Crystals of space group P2/m: minimum direct gaps

Below are calculated values of minimum direct gaps for 6 crystals of space group P2/m. The calculations used rSCAN in VASP. PBE was used for the preceding structure relaxation. The mean atomic mass is not a calculated result. It follows from the formula.

| crystal | minimum direct gap (eV) | mean atomic mass (u) |
|---|---|---|
| Y4SbClO4 | 0.6 | 58 |
| Pb6Te2SeS3 | 0.5 | 139 |
| Y4PClO4 | 1.9 | 49 |
| Pb4Te2SeS | 0.9 | 149 |
| YScO3 | 4.4 | 36 |
| Y4AsClO4 | 1.5 | 53 |

The minimum direct gap ranges from 0.5 eV for Pb6Te2SeS3 to 4.4 eV for YScO3. Sorting by mean atomic mass roughly sorts by minimum direct gap in the opposite direction. The match is not exact. Pb4Te2SeS has a higher mean atomic mass than Y4SbClO4, at 149 u against 58 u. Yet its minimum direct gap is larger, at 0.9 eV against 0.6 eV. Y4PClO4 1.9 eV, Y4AsClO4 1.5 eV, Y4SbClO4 0.6 eV: one element is replaced by the one below it in the same group. The minimum direct gap goes down every time.